# Surface energy and mean nearest-neighbour distance for a set of films that contain bismuth

Using PBEsol in GPAW, I worked out the surface energy and mean nearest-neighbour distance for 16 films that contain bismuth, and these calculated values make up the table below.

```json
[
  {"crystal": "CsBiF6(11-20)", "crystal structure": "R-3", "film": "8.0 Å", "surface energy (J/m²)": 0.07, "mean nearest-neighbour distance (Å)": 2.1397},
  {"crystal": "GaInBi2(001)", "crystal structure": "P-4m2", "film": "19.1 Å", "surface energy (J/m²)": 0.29, "mean nearest-neighbour distance (Å)": 2.9991},
  {"crystal": "InBi(001)", "crystal structure": "P4/nmm", "film": "9.8 Å", "surface energy (J/m²)": 0.30, "mean nearest-neighbour distance (Å)": 3.0483},
  {"crystal": "BiF3(010)", "crystal structure": "Pnma", "film": "10.8 Å", "surface energy (J/m²)": 0.34, "mean nearest-neighbour distance (Å)": 2.2769},
  {"crystal": "NbVBi2O8(100)", "crystal structure": "I-4m2", "film": "3.7 Å", "surface energy (J/m²)": 0.37, "mean nearest-neighbour distance (Å)": 1.8501},
  {"crystal": "Ga2BiAs(11-20)", "crystal structure": "R3m", "film": "4.2 Å", "surface energy (J/m²)": 0.38, "mean nearest-neighbour distance (Å)": 2.4979},
  {"crystal": "PbBi(110)", "crystal structure": "P4/mmm", "film": "12.2 Å", "surface energy (J/m²)": 0.42, "mean nearest-neighbour distance (Å)": 3.3705},
  {"crystal": "GaIn2BiSb2(010)", "crystal structure": "Imm2", "film": "6.9 Å", "surface energy (J/m²)": 0.47, "mean nearest-neighbour distance (Å)": 2.7659},
  {"crystal": "Al3BiSbAs(11-20)", "crystal structure": "P3m1", "film": "4.3 Å", "surface energy (J/m²)": 0.48, "mean nearest-neighbour distance (Å)": 2.5401},
  {"crystal": "AgBi2S3Cl(010)", "crystal structure": "P2_1/m", "film": "6.0 Å", "surface energy (J/m²)": 0.53, "mean nearest-neighbour distance (Å)": 2.5335},
  {"crystal": "YBi(001)", "crystal structure": "rock salt", "film": "15.6 Å", "surface energy (J/m²)": 0.58, "mean nearest-neighbour distance (Å)": 3.0757},
  {"crystal": "ScBi(001)", "crystal structure": "rock salt", "film": "14.9 Å", "surface energy (J/m²)": 0.58, "mean nearest-neighbour distance (Å)": 2.9266},
  {"crystal": "AlBBiAs(11-20)", "crystal structure": "R3m", "film": "5.9 Å", "surface energy (J/m²)": 0.62, "mean nearest-neighbour distance (Å)": 2.1448},
  {"crystal": "AgBiS2(11-20)", "crystal structure": "R-3m", "film": "6.0 Å", "surface energy (J/m²)": 0.65, "mean nearest-neighbour distance (Å)": 2.6346},
  {"crystal": "BaLiBi(11-20)", "crystal structure": "P-6m2", "film": "12.1 Å", "surface energy (J/m²)": 0.66, "mean nearest-neighbour distance (Å)": 2.9808},
  {"crystal": "PdBi(10-10)", "crystal structure": "NiAs type", "film": "3.7 Å", "surface energy (J/m²)": 0.71, "mean nearest-neighbour distance (Å)": 2.7491}
]
```

Looking at the mean nearest-neighbour distance, the two ends of the range are PbBi(110) at 3.3705 Å and NbVBi2O8(100) at 1.8501 Å. For these crystals, the mean nearest-neighbour distance and the surface energy seem to vary independently of each other.